This page collects calculated minimum direct gaps for 14 crystals of three elements. The calculations used PBEsol in FLEUR MaX-R8.1. Structure relaxation was done separately, with PBE. The mean atomic mass follows directly from each formula.

| crystal | minimum direct gap (eV) | mean atomic mass (u) |
|---|---|---|
| KTaO3 (R-3) | 4.58 | 54 |
| Ca2PbCl6 (P-3m1) | 4.05 | 56 |
| AlGaO3 (R-3) | 3.83 | 29 |
| Ba2HfO4 (I4/mmm) | 3.54 | 74 |
| Zr2HfO6 (I4/mmm) | 3.50 | 51 |
| LiAgCl2 (Pmn2_1) | 2.25 | 46 |
| ScGa5N6 (Cm) | 1.93 | 40 |
| HfGeO3 (cubic perovskite) | 1.80 | 60 |
| Zr3Ge3N8 (R-3m) | 1.43 | 43 |
| NaBiSe2 (R-3m) | 1.20 | 97 |
| VRuSb (half-Heusler) | 1.02 | 91 |
| Ca2ZnN2 (I4/mmm) | 0.97 | 35 |
| Mg2ZnN2 (P-3m1) | 0.66 | 28 |
| TlBiSe2 (R-3m) | 0.17 | 143 |

The largest minimum direct gap in the table belongs to KTaO3, at 4.58 eV. The smallest belongs to TlBiSe2, at 0.17 eV. Knowing the minimum direct gap tells little about the mean atomic mass here. Averaged over the 5 crystals that contain oxygen, the minimum direct gap is 3.45 eV. For the rest it is 1.52 eV.